# The defect formation energy, maximum shift of a host atom and outward shift of the neighbours of point defects in crystals that contain iron

The following table summarises calculated defect formation energy, maximum shift of a host atom and outward shift of the neighbours for 11 point defects in crystals that contain iron, obtained with PET-OMat-S in UPET 0.3.1.

| crystal | crystal structure | defect | defect formation energy (eV) | max. shift of a host atom (Å) | mean outward shift of neighbours (Å) |
|---|---|---|---|---|---|
| Fe2Ni | Immm | Fe vacancy, cell of 26 atoms | 1.6 | 0.1 | 0.0 |
| FeCoNi | I4mm | Co-on-Fe antisite, cell of 27 atoms | 0.0 | 0.0 | 0.0 |
| Fe5Co3 | Im-3m | Fe vacancy (next to 8 Fe), cell of 31 atoms | 1.6 | 0.1 | −0.1 |
| Al2Fe3Mo3C2 | P-4m2 | Mo-on-Fe antisite (10-fold site), cell of 30 atoms | 0.5 | 0.1 | 0.1 |
| FeCo2NiB2 | Cm | Co-on-Ni antisite, cell of 36 atoms | −0.1 | 0.0 | 0.0 |
| FeNi3 | Cu3Au type | Fe-on-Ni antisite, cell of 32 atoms | 0.5 | 0.0 | 0.0 |
| MnFeNi | I4mm | Ni-on-Mn antisite, cell of 54 atoms | −0.2 | 0.0 | 0.0 |
| Fe | bcc | Fe vacancy, cell of 31 atoms | 2.2 | 0.1 | −0.1 |
| FeSb3 | Im-3 | Fe-on-Sb antisite, cell of 32 atoms | 2.3 | 0.3 | −0.1 |
| MnFe3 | P4/mmm | Fe vacancy (next to 4 Fe and 4 Mn), cell of 31 atoms | 2.0 | 0.1 | −0.1 |
| Fe2CoNi | P4/mmm | Fe vacancy, cell of 31 atoms | 1.3 | 0.2 | −0.1 |

Of the crystals listed, the Fe-on-Sb antisite in FeSb3 has the highest defect formation energy (2.3 eV), while the lowest defect formation energy belongs to the Ni-on-Mn antisite in MnFeNi (−0.2 eV). On the whole, the defect formation energy follows the maximum shift of a host atom, with crystals of larger maximum shift of a host atom mostly showing a higher defect formation energy. The trend does not hold for every pair. For the Fe vacancy in Fe2CoNi the maximum shift of a host atom is 0.2 Å, larger than the 0.1 Å of the Fe vacancy in Fe, but the defect formation energy of the Fe vacancy in Fe2CoNi is 1.3 eV, which is lower than the 2.2 eV found for the Fe vacancy in Fe. Averaged over the 6 crystals that contain nickel, the defect formation energy is 0.5 eV, compared with 1.7 eV for the others. The defects are neutral, and their energies refer to atoms exchanged with the pure elements.